The density and mean nearest-neighbour distance of 10 crystals that contain molybdenum, calculated at the EAM level with LAMMPS 22 Jul 2025, are listed in the table. Unlike the other quantities, the mean atomic mass is fixed by the chemical formula and requires no calculation.

| crystal | structure | density (g/cm³) | mean atomic mass (u) | mean nearest-neighbour distance (Å) |
|---|---|---|---|---|
| AlMo2 | fluorite | 6.508 | 73.0 | 2.627 |
| TiMo | Imma | 7.241 | 71.9 | 2.757 |
| AlMo3 | Immm | 8.107 | 78.7 | 2.721 |
| FeMo | CsCl type | 9.240 | 75.9 | 2.607 |
| TaMo4 | I4/m | 11.716 | 113.0 | 2.743 |
| WMo2 | CdI2 type | 13.164 | 125.2 | 2.731 |
| WMo | R3 | 14.035 | 139.9 | 2.622 |
| WMo | Fd-3m | 14.638 | 139.9 | 2.742 |
| W2Mo | Cmmm | 16.162 | 154.5 | 2.739 |
| W3Mo | Immm | 16.921 | 161.9 | 2.738 |

The largest mean nearest-neighbour distance is found for TiMo (2.757 Å), the smallest for FeMo (2.607 Å). The densities are not ordered in any evident manner by the mean nearest-neighbour distances. Similar mean nearest-neighbour distances are obtained for TaMo4 and W3Mo (2.743 Å against 2.738 Å), whereas their densities are clearly distinct (11.716 g/cm³ against 16.921 g/cm³).